**Crystals of space group Imma: band gap and density**

Below are band gap and density of 13 crystals of space group Imma. All values come from r2SCAN calculations in the unnamed code.

```
crystal    band gap (eV)  density (g/cm³)
LiMg2O4              0.0             2.91
MgSnO2               2.1             4.28
ScAlGa               0.0             4.49
LiWAsO6              2.9             5.06
LiWSbO6              3.4             5.09
LiWBiO6              1.9             5.77
BaIn2                0.0             6.23
SrSnO3               2.6             6.37
CsWSbO6              3.2             6.48
In2SiGeO7            2.3             6.67
Co2RuO4              0.0             6.71
NbCrMo               0.0             8.62
InAg                 0.0             8.81
```

The density varies without clear regard to the band gap. The highest density is found for InAg and the lowest density for LiMg2O4, at 8.81 g/cm³ and 2.91 g/cm³. Averaged over the 4 crystals that contain lithium, the density is 4.71 g/cm³. For the rest it is 6.52 g/cm³. Along LiWAsO6 5.06 g/cm³, LiWSbO6 5.09 g/cm³, LiWBiO6 5.77 g/cm³, where only one element changes down its group, the density rises at each step.